This table collects calculated volume per atom, band gap on the k-point mesh and formation energy for 7 crystals that contain iron. The calculations used PBE+U and were carried out in VASP. Gaps under 0.1 eV are given as zero.

```
crystal      structure  volume per atom (Å³)  gap on the k-point mesh (eV)  formation energy (eV/atom)
Nb2CrFeO8         Imm2                  11.5                           1.8                      −2.605
FeAgSi2O6         C2/c                  11.5                           1.9                      −2.387
Mn3Cr2FeO8        R-3m                  11.6                           0.2                      −1.906
Fe3NiO6             Pc                  10.3                           0.1                      −1.502
InFeCo4O7     P6_3/mmc                  12.3                           0.4                      −1.491
EuGa2Fe6Ge4     P6/mmm                  14.3                           0.0                      −0.223
EuFe6Si2Ge4       Cmcm                  13.8                           0.0                      −0.211
```

Of the crystals in the table, EuGa2Fe6Ge4 has the largest volume per atom, at 14.3 Å³, and Fe3NiO6 has the smallest volume per atom, at 10.3 Å³. As a rule, the volume per atom rises as the formation energy rises, although individual crystals deviate. The tendency does not hold for Fe3NiO6 and Nb2CrFeO8. Although Fe3NiO6 has a higher formation energy (−1.502 eV/atom against −2.605 eV/atom), its volume per atom is smaller (10.3 Å³ against 11.5 Å³).